Crystals of space group P4/mmm: volume per atom and formation energy

The table below lists the volume per atom and formation energy of 9 crystals of space group P4/mmm, all calculated with PBE in VASP.

```
crystal     volume per atom (Å³)  formation energy (eV/atom)
Zr3Mn                     19.590                       -0.01
NaCuCl2                   19.520                       -0.99
Cs2ScTa2O8                17.526                       -2.33
Ta2VMoSi8                 13.994                       -0.42
Zn2AlCu3                  13.137                       -0.13
CoIr3C                    12.711                        0.48
NbGaCd2O6                 12.323                       -1.64
AlFeBi2O6                 11.166                       -1.52
ZrWN2                     11.137                       -0.74
```

In this table, the formation energy and the volume per atom show no clear relation to each other. The largest volume per atom belongs to Zr3Mn (19.590 Å³), while ZrWN2 has the smallest (11.137 Å³).